Calculations with LDA in SIESTA 5.4.2 supply the maximum atomic spin moment and degree of spin polarisation near the Fermi level of 7 crystals of space group Fmm2, and these values make up the table below. The crystal structures used here had previously been relaxed with PBE. The mean atomic mass in the table is not a result of the calculations. It follows directly from the chemical formula.

```
crystal    max. spin moment of an atom (μB)  mean atomic mass (u)  degree of spin polarisation (%)
FePd3B2                               2.532                 66.12                             43.7
NiCuRh                                0.551                 75.05                             31.3
MnCoNi2B2                             1.824                 42.15                             10.7
MnFe4Co2                              2.587                 56.60                             11.7
FeNi3B2                               1.748                 42.26                             27.8
FePt3B2                               2.535                110.45                             47.0
CoNi2PtB2                             0.724                 65.50                             10.0
```

A higher mean atomic mass is generally accompanied by a higher degree of spin polarisation near the Fermi level in this table. One exception is CoNi2PtB2. Its mean atomic mass of 65.50 u exceeds the 42.26 u of FeNi3B2, while its degree of spin polarisation near the Fermi level, at 10.0 %, is lower than that of FeNi3B2, at 27.8 %.